Calculated values of maximum shift of a host atom and outward shift of the neighbours follow for 13 caesium vacancies. Method: r2SCAN. Program: unnamed code.

```
crystal,crystal structure,defect,max. shift of a host atom (Å),mean outward shift of neighbours (Å)
CsOs2O6,Fd-3m,"Cs vacancy, cell of 35 atoms",0.14,0.0
CsVBr3,P6_3/mmc,"Cs vacancy, cell of 29 atoms",0.06,0.0
Cs3NbO8,I-42m,"Cs vacancy (12-fold site), cell of 47 atoms",0.22,0.1
Cs2LiYCl6,Fm-3m,"Cs vacancy, cell of 29 atoms",0.07,0.0
CsCd4As3,R-3m,"Cs vacancy, cell of 31 atoms",0.06,0.0
CsO2,I4/mmm,"Cs vacancy, −2% biaxial strain in the (001) plane, cell of 23 atoms",0.14,0.0
Cs2SiF6,Fm-3m,"Cs vacancy, cell of 35 atoms",0.09,0.1
CsCl,CsCl type,"Cs vacancy, cell of 31 atoms",0.23,0.1
CsAgF3,I4/mcm,"Cs vacancy, cell of 29 atoms",0.10,0.0
Cs2PtCl6,Fm-3m,"Cs vacancy, cell of 35 atoms",0.04,0.0
Cs2SnI5Br,I4mm,"Cs vacancy, cell of 35 atoms",0.22,0.1
ThCs2Cl6,P-3m1,"Cs vacancy, cell of 26 atoms",0.14,0.1
CsSeO4,I4_1/amd,"Cs vacancy, cell of 23 atoms",0.21,0.1
```

Of the crystals listed, the Cs vacancy in CsCl has the largest maximum shift of a host atom (0.23 Å). The smallest belongs to the Cs vacancy in Cs2PtCl6 (0.04 Å). Crystals with a larger outward shift of the neighbours mostly have a larger maximum shift of a host atom as well. The Cs vacancy in Cs2SiF6 goes against this. Its outward shift of the neighbours is larger than that of the Cs vacancy in CsOs2O6 (0.1 Å against 0.0 Å), yet its maximum shift of a host atom is smaller (0.09 Å against 0.14 Å). The 4 crystals that contain oxygen have a mean maximum shift of a host atom of 0.18 Å. The others average 0.11 Å.